# Calculated minimum direct gap, Young's modulus and longitudinal speed of sound of crystals of space group P4mm that contain oxygen

This table contains 9 crystals of space group P4mm that contain oxygen. Their minimum direct gap, Young's modulus and longitudinal speed of sound were not taken from experiment but calculated with PBE in the unnamed plane-wave code.

| crystal | minimum direct gap (eV) | Young's modulus (GPa) | longitudinal speed of sound (km/s) |
|---|---|---|---|
| HfTi2Pb3O9 | 2.856 | 80.2 | 3.56 |
| ZrTi2Pb3O9 | 2.893 | 80.1 | 3.71 |
| Ti2SnPb3O9 | 2.386 | 83.4 | 3.86 |
| ZrTiPb2O6 | 2.912 | 87.0 | 3.91 |
| TiSnPb2O6 | 2.066 | 91.7 | 4.02 |
| HfTiPb2O6 | 2.852 | 105.8 | 4.07 |
| Ba2TiPbO6 | 1.289 | 158.1 | 5.19 |
| WTeO6 | 1.098 | 278.6 | 7.36 |
| MoTeO6 | 1.225 | 253.2 | 7.91 |

Crystals with a larger minimum direct gap tend to have a lower Young's modulus. One deviation is found for ZrTiPb2O6 and HfTi2Pb3O9. The minimum direct gap is 2.912 eV for ZrTiPb2O6 and 2.856 eV for HfTi2Pb3O9, while the Young's modulus is 87.0 GPa and 80.2 GPa, so the Young's modulus of ZrTiPb2O6 is higher despite its larger minimum direct gap. At the upper end of the range of minimum direct gap lies ZrTiPb2O6 with 2.912 eV. At the lower end lies WTeO6 with 1.098 eV.